Calculated values of the minimum direct gaps are reported for 12 crystals that contain zinc. VASP was used throughout, with TPSS as the method. The atomic positions and cell parameters had been optimized with PBEsol before these calculations were performed. The values of the mean atomic mass follow from the formula of each crystal and are not computed quantities.

```
crystal,minimum direct gap (eV),mean atomic mass (u)
CaZnTeSe (R3m),1.470,78
Zn7Se3S4 (R3m),1.701,59
InGaZnO4 (R3m),1.307,45
CaZn2As2 (P-3m1),0.609,64
MgZnO2 (R3m),1.711,30
MgZn3Se2S2 (P3m1),1.793,55
MgZnCo4O8 (F-43m),1.085,32
Zn2SiO4 (I-42d),2.995,32
ZnCl2 (Pna2_1),4.466,45
Zn3CdSe4 (P-43m),1.283,78
ZnCdW2O8 (P2),2.967,56
CaZn2N2 (P-3m1),0.732,40
```

No consistent trend linking the mean atomic mass to the minimum direct gap can be identified from the values listed. For Zn7Se3S4 and MgZnO2, the minimum direct gap is practically identical, at 1.701 eV and 1.711 eV, whereas the mean atomic mass differs markedly, at 59 u and 30 u.